**Calculated band gap and effective electron mass for a set of crystals that contain indium**

The table lists the band gap and effective electron mass of 6 crystals that contain indium, calculated at the PBE level with VASP 6.6.1. All calculations were performed on structures previously relaxed at the PBEsol level.

```
crystal	structure	band gap (eV)	electron mass (mₑ)
NbInO4	Cmmm	2.062	0.6
CaIn2Se4	Aem2	1.421	0.2
Sc3In2N5	C2/m	1.417	0.5
ScIn2Cu3O6	C2/m	1.075	0.6
Ga2InN3	Cmc2_1	1.052	0.1
AlGaIn2Se6	Cm	0.451	0.1
```

Among the crystals considered, NbInO4 has the largest band gap (2.062 eV), while AlGaIn2Se6 has the smallest (0.451 eV). In general, the effective electron mass is larger where the band gap is larger, although the relation is not strict. A counterexample is given by CaIn2Se4 and ScIn2Cu3O6. With a band gap of 1.421 eV, CaIn2Se4 exceeds ScIn2Cu3O6 (1.075 eV) in this respect, but its effective electron mass, 0.2 mₑ, is smaller than the 0.6 mₑ found for ScIn2Cu3O6. CaIn2Se4 and Sc3In2N5 are almost identical in band gap, with 1.421 eV and 1.417 eV, but differ markedly in effective electron mass: 0.2 mₑ against 0.5 mₑ.